For 16 crystals of three elements, the table reports the band gaps. These are calculated values: PySCF 2.15.1 was used with LDA throughout. The calculations use structures that had first been relaxed with PBEsol. The mean atomic mass depends only on the formula and is listed for reference, not as a calculated result.

| crystal | structure | band gap (eV) | mean atomic mass (u) |
|---|---|---|---|
| ZnSiAs2 | I-42d | 1.00 | 61 |
| GeSnSe2 | R-3m | 0.00 | 87 |
| GaBP2 | P-4m2 | 0.24 | 36 |
| Ca2TeS | P4/mmm | 1.59 | 60 |
| Mn3GeC | Pm-3m | 0.00 | 50 |
| ZrCu2Sb2 | P-3m1 | 0.00 | 92 |
| AlBN2 | P-4m2 | 2.99 | 16 |
| Si14GePb | P-42m | 0.16 | 42 |
| BaZrSe3 | P6_3/mmc | 0.00 | 93 |
| BaLiSb | P6_3/mmc | 0.42 | 89 |
| TaWN | P4/nmm | 0.00 | 126 |
| Al5AsP4 | I-4 | 1.49 | 33 |
| ZrTaN2 | P-3m1 | 0.00 | 75 |
| ZnCdSe2 | P3m1 | 0.47 | 84 |
| Pb2TeSe | P4/mmm | 0.00 | 155 |
| Ca4SO3 | Pm-3m | 2.68 | 30 |

Looking at the mean atomic mass and the band gap side by side, one tends to fall as the other rises. BaLiSb and Mn3GeC go against this tendency. The mean atomic mass of BaLiSb (89 u) is higher than that of Mn3GeC (50 u), yet its band gap (0.42 eV) is larger than the band gap of Mn3GeC (0.00 eV).